**A table of entropy at 298 K, band gap and heat capacity at 300 K for crystals of space group R-3**

This table collects calculated entropy at 298 K, band gap and heat capacity at 300 K for 8 crystals of space group R-3, obtained with PBEsol in VASP.

| crystal | entropy at 298 K (J/(K·mol of atoms)) | band gap (eV) | isobaric heat capacity at 300 K (J/(K·mol of atoms)) |
|---|---|---|---|
| PdPt2Te6 | 41 | 0.00 | 25 |
| Pd3PtAs8 | 30 | 0.00 | 24 |
| MgSiSe3 | 31 | 0.72 | 23 |
| MgSiS3 | 22 | 1.51 | 22 |
| NaLiN2O6 | 20 | 3.00 | 17 |
| CdTiO3 | 21 | 3.01 | 20 |
| MgCdC2O6 | 16 | 3.69 | 16 |
| NaNbO3 | 20 | 4.11 | 20 |

On average, the band gap is 3.45 eV for the 4 crystals that contain oxygen and 0.56 eV for the rest. Crystals with a larger band gap mostly have a lower entropy at 298 K. An exception is MgSiSe3, whose band gap of 0.72 eV is larger than that of Pd3PtAs8 (0.00 eV), while its entropy at 298 K, 31 J/(K·mol of atoms), is higher than that of Pd3PtAs8, 30 J/(K·mol of atoms).